### Table of energy above the bulk, mean nearest-neighbour distance, electron affinity and ionisation energy: sheets that contain arsenic

Each row gives the calculated energy above the bulk, mean nearest-neighbour distance, electron affinity and ionisation energy of one of 6 sheets that contain arsenic (PBE+D3(BJ), the unnamed code).

\begin{tabular}{lrrrrr}
\hline
crystal & form & energy above the bulk (J/m²) & mean nearest-neighbour distance (Å) & electron affinity (eV) & ionisation energy (eV) \\
\hline
As2Te3 & 2 layers & 0.6 & 2.740 & 4.16 & 4.7 \\
As2Se3 & 3 layers & 0.5 & 2.532 & 4.44 & 5.1 \\
GeAsSe & 3 layers & 0.4 & 2.411 & 3.96 & 5.5 \\
AsPS3 & 2 layers & 0.4 & 2.169 & 3.89 & 5.7 \\
As2O3 & single layer & 0.3 & 1.811 & 1.81 & 6.1 \\
CaAsTe3 & 3 layers & 0.3 & 2.695 & 4.81 & 5.4 \\
\hline
\end{tabular}

The mean nearest-neighbour distance ranges from 1.811 Å for As2O3 to 2.740 Å for As2Te3. In most pairs of crystals, the one with the larger mean nearest-neighbour distance has the lower ionisation energy. CaAsTe3 goes against this: its mean nearest-neighbour distance is larger than that of As2Se3 (2.695 Å against 2.532 Å), yet its ionisation energy is higher (5.4 eV against 5.1 eV).